### Density and mean nearest-neighbour distance of crystals that contain carbon

Using PET-MAD-S 1.6 in UPET, density and mean nearest-neighbour distance were calculated for 9 crystals that contain carbon, and the table gives the results. Only the formula is needed for the mean atomic mass, so this column is not a calculated result.

\begin{tabular}{lrrr}
\hline
crystal & mean atomic mass (u) & density (g/cm³) & mean nearest-neighbour distance (Å) \\
\hline
CO2 (P3\_221) & 14.67 & 3.43 & 1.39 \\
SrCO3 (R-3c) & 29.53 & 3.41 & 1.53 \\
Si3C5 (P-43m) & 18.04 & 3.29 & 1.74 \\
Si5GeC2 (Cm) & 29.63 & 3.25 & 1.93 \\
LaRh2B2C (I4/mmm) & 63.06 & 8.15 & 1.95 \\
YRe2SiC (Cmcm) & 100.28 & 10.76 & 2.20 \\
Ta4NbC5 (R-3m) & 87.68 & 13.06 & 2.23 \\
Hf2CN (P-3m1) & 95.75 & 13.22 & 2.29 \\
GePb4C3 (P-43m) & 117.18 & 8.88 & 2.40 \\
\hline
\end{tabular}

In most cases, the mean nearest-neighbour distance is larger where the mean atomic mass is higher. Against the trend, the mean nearest-neighbour distance of SrCO3 (1.53 Å) is smaller than that of Si3C5 (1.74 Å), even though the mean atomic mass of SrCO3 is higher, 29.53 u against 18.04 u. GePb4C3 shows the largest mean nearest-neighbour distance here (2.40 Å), CO2 the smallest (1.39 Å).